The table lists the density and mean nearest-neighbour distance of 10 crystals of space group I4mm, calculated with optB88-vdW in CP2K. The column for mean atomic mass is taken from the formula of each crystal rather than calculated.

```
crystal     mean atomic mass (u)  density (g/cm³)  mean nearest-neighbour distance (Å)
SrPCl                       51.3            2.903                                 2.57
Cs2SnBr5Cl                  91.1            4.308                                 2.90
LaRhGe3                     91.9            7.297                                 2.62
Sn5Te2SeS2                  99.2            5.335                                 2.85
Pb5Te2SeS2                 143.4            7.339                                 2.96
BaPCl                       67.9            3.515                                 2.62
HfTi3Ge2                    77.9            7.534                                 2.69
CaPCl                       35.5            2.144                                 2.50
LaBC                        53.9            4.744                                 1.80
Ti3NbGe2                    63.6            6.390                                 2.65
```

- There is a general tendency for the mean atomic mass to be higher in crystals where the density is higher.
- The tendency does not hold for HfTi3Ge2 and Sn5Te2SeS2. With a density of 7.534 g/cm³ against 5.335 g/cm³, HfTi3Ge2 still has a mean atomic mass of 77.9 u, which is lower than the 99.2 u of Sn5Te2SeS2.
- Sn5Te2SeS2 has the heavier atoms but still the lower density. The reason is its volume per atom of 30.9 Å³, against 17.2 Å³ for HfTi3Ge2. Density is mass over volume, and here the volume difference dominates.
- A further case is Ti3NbGe2 against Cs2SnBr5Cl: density of 6.390 g/cm³ for Ti3NbGe2 and 4.308 g/cm³ for Cs2SnBr5Cl, so Ti3NbGe2 has the higher density, whereas the mean atomic mass of Ti3NbGe2 is lower (63.6 u against 91.1 u).
- Although the atoms of Cs2SnBr5Cl are heavier on average than those of Ti3NbGe2, they take up more room: 35.1 Å³ against 16.5 Å³ per atom. Density is mean atomic mass over volume per atom, so the larger volume makes Cs2SnBr5Cl the less dense crystal.
- Replacing the element by the next one down its group raises the density every time: CaPCl 2.144 g/cm³, SrPCl 2.903 g/cm³, BaPCl 3.515 g/cm³.
- Among the 3 crystals that contain phosphorus, the density averages 2.854 g/cm³. The other crystals average 6.135 g/cm³.